# Maximum zone-centre phonon frequency without LO shift and transverse speed of sound for crystals that contain oxygen

Here we look at 15 crystals that contain oxygen. For each one, the table gives the maximum zone-centre phonon frequency without LO shift and transverse speed of sound, calculated with SevenNet-0 using SevenNet.

```
crystal             max. phonon at Γ, no LO shift (cm⁻¹)  transverse speed of sound (km/s)
SrLaTiAlO6 (F-43m)                                790.37                             4.172
Y2ScBiO6 (R3)                                     556.72                             2.828
Fe2RuBiO6 (R3)                                    522.31                             2.308
Lu3Si5N9O (Pbcm)                                 1146.66                             3.984
LiYTi2O6 (Pmn2_1)                                 751.23                             3.647
MgTa2O6 (P-42_1m)                                 862.93                             3.253
ScAl2RuO6 (R3)                                    610.88                             3.780
LaFe2BiO6 (R3)                                    600.32                             2.697
CuSbSO (R3m)                                      274.60                             1.260
KTiSn2O6 (Amm2)                                   761.53                             2.002
ZnCdO2 (P-4m2)                                    463.75                             2.150
BaSrTa2O6 (Fm-3m)                                 750.92                             3.028
Sr2ZrNbO6 (C2/m)                                  673.67                             3.232
LuScAlInO6 (R3)                                   616.63                             3.278
Sc2TiSiO7 (Cm)                                    948.22                             4.021
```

Of all the crystals in the table, Lu3Si5N9O has the highest maximum zone-centre phonon frequency without LO shift, 1146.66 cm⁻¹, and CuSbSO has the lowest, 274.60 cm⁻¹. There is a tendency here: a higher maximum zone-centre phonon frequency without LO shift usually goes along with a higher transverse speed of sound. The trend is not followed by KTiSn2O6 and ScAl2RuO6. The maximum zone-centre phonon frequency without LO shift of KTiSn2O6 is higher (761.53 cm⁻¹, against 610.88 cm⁻¹ for ScAl2RuO6), while the transverse speed of sound of KTiSn2O6, at 2.002 km/s, is lower than the 3.780 km/s of ScAl2RuO6.